**Crystals of space group P3m1 that contain carbon: density and volume per atom**

The table below lists the density and volume per atom of 14 crystals of space group P3m1 that contain carbon, all calculated with LDA in GPAW 26.7.0.

| crystal | density (g/cm³) | volume per atom (Å³) |
|---|---|---|
| GePbTeC | 8.48 | 20.54 |
| Ge5SnC2 | 5.49 | 19.14 |
| Ge3C | 5.74 | 16.63 |
| Si2GeC | 3.94 | 14.85 |
| Si3C | 2.80 | 14.27 |
| HfMoC | 11.73 | 13.52 |
| Ge2SnC3 | 6.27 | 13.25 |
| TaWC2 | 12.57 | 12.84 |
| TiTa5Al2C4 | 11.48 | 12.71 |
| Si6GeC5 | 3.61 | 11.54 |
| Zr2Cr2SiC3 | 6.34 | 11.48 |
| SiGe2C3 | 5.06 | 11.46 |
| VMoSiC | 6.77 | 11.46 |
| HfSi7C8 | 4.53 | 10.79 |

For these crystals, the density does not follow the volume per atom in any obvious way. We use the relation that density equals mean atomic mass over volume per atom. If the mass is in u and the volume in Å³, the factor 1.6605 turns the result into g/cm³. The 7 crystals that contain silicon have a mean volume per atom of 12.26 Å³, compared with 15.52 Å³ for the others.

Calculations like these do not tell us whether all of these crystals can actually be made, and some of them exist only on paper.